Listed below are 9 elemental crystals, each with its density of states near the Fermi level and Fermi velocity as calculated with PBE+SOC in FLEUR MaX-R8.1. Prior to the calculations, PBEsol was used to relax the crystal structures.

| crystal | structure | DOS within 0.2 eV of the Fermi level (states/eV per atom) | mean Fermi velocity (×10⁵ m/s) |
|---|---|---|---|
| V | hcp | 1.713 | 3.23 |
| Cd | hcp | 0.286 | 11.90 |
| Au | fcc | 0.295 | 13.02 |
| Sc | hcp | 1.940 | 2.35 |
| Sn | I4_1/amd | 0.461 | 12.66 |
| Nb | hcp | 1.359 | 4.77 |
| Ru | hcp | 0.809 | 6.51 |
| Zn | hcp | 0.178 | 14.57 |
| Ti | hcp | 1.035 | 2.59 |

In general, a higher density of states near the Fermi level goes with a lower Fermi velocity, though not in every case. For V, the density of states near the Fermi level of 1.713 states/eV per atom exceeds the 1.035 states/eV per atom of Ti, yet its Fermi velocity is higher, 3.23 ×10⁵ m/s against 2.59 ×10⁵ m/s, contrary to the trend. Between Zn and Sc lies the full spread in density of states near the Fermi level, from 0.178 states/eV per atom to 1.940 states/eV per atom.